**Calculated mean nearest-neighbour distance, formation energy and density of crystals of space group P6_3/mmc**

This entry gives the calculated mean nearest-neighbour distance, formation energy and density for 9 crystals of space group P6_3/mmc, obtained with r2SCAN+rVV10 in the unnamed code. The formula gives the mean atomic mass directly. It is not an outcome of the calculations.

| crystal | mean nearest-neighbour distance (Å) | formation energy (eV/atom) | density (g/cm³) | mean atomic mass (u) |
|---|---|---|---|---|
| TaIr3 | 2.73 | -0.73 | 21.42 | 189 |
| ScAl3C3 | 2.06 | -0.54 | 3.33 | 23 |
| TaPd3 | 2.73 | -0.46 | 13.80 | 125 |
| TaNi3 | 2.49 | -0.33 | 12.49 | 89 |
| TaRu3 | 2.69 | -0.19 | 13.95 | 121 |
| SnSe2 | 2.79 | -0.18 | 6.20 | 92 |
| ScGa3C3 | 2.08 | -0.07 | 5.74 | 41 |
| ScIn3C3 | 2.27 | 0.38 | 6.59 | 61 |
| ScTl3C3 | 2.34 | 0.96 | 9.81 | 99 |

SnSe2 shows the largest mean nearest-neighbour distance in the table, at 2.79 Å, while ScAl3C3 shows the smallest mean nearest-neighbour distance, at 2.06 Å. A higher mean atomic mass generally goes along with a larger mean nearest-neighbour distance in this table, although the trend is not strict.

TaRu3 runs against this trend. Its mean atomic mass is higher than that of SnSe2 (121 u against 92 u), yet its mean nearest-neighbour distance is smaller (2.69 Å against 2.79 Å). The mean nearest-neighbour distance climbs steadily along ScAl3C3 2.06 Å, ScGa3C3 2.08 Å, ScIn3C3 2.27 Å, ScTl3C3 2.34 Å, where a single element descends its group.